Calculated ionisation energy and electron affinity for films with (001) faces

This brief covers 14 films with (001) faces. Their ionisation energy and electron affinity were calculated with PBEsol, run in Quantum ESPRESSO 7.5.

```
crystal        crystal structure                     film  ionisation energy (eV)  electron affinity (eV)
SnO2(001)                   Pa-3                    5.1 Å                    7.35                    6.16
NaZnF3(001)                 Pnma                   10.8 Å                    7.28                    3.53
KAuCl2(001)                    –  12 Å, Au at the surface                    6.70                    6.03
CaBr2(001)                  Pnnm                    6.5 Å                    6.22                    2.10
TiO2(001)                      –   12 Å, O at the surface                    6.20                    4.81
Sn(001)                  diamond          4.9 Å, H-capped                    5.41                    3.74
SiGe(001)                   Pmma          5.5 Å, H-capped                    5.20                    3.42
Si(001)                     C2/m         14.1 Å, H-capped                    4.76                    4.08
CaTe(001)              rock salt                   18.9 Å                    4.62                    3.17
Mg3Zn2O5(001)               Immm                    7.5 Å                    4.11                    3.16
C(001)                      Ia-3          8.9 Å, H-capped                    3.42                    0.95
BaSiN2(001)                 Cmce                    3.8 Å                    2.90                    1.50
Cs2Se(001)                  Pnma                   10.7 Å                    2.82                    1.15
SrCaSi(001)                 Pnma                    4.5 Å                    2.11                    2.00
```

On the whole, the electron affinity rises with the ionisation energy. For CaBr2(001) and Si(001) the order is different: CaBr2(001) has the higher ionisation energy (6.22 eV versus 4.76 eV), while its electron affinity (2.10 eV) is smaller than that of Si(001) (4.08 eV). NaZnF3(001) relative to TiO2(001) is a further case. Its ionisation energy is higher (7.28 eV and 6.20 eV respectively), whereas its electron affinity is smaller (3.53 eV and 4.81 eV respectively). Values of ionisation energy range from 2.11 eV for SrCaSi(001) to 7.35 eV for SnO2(001).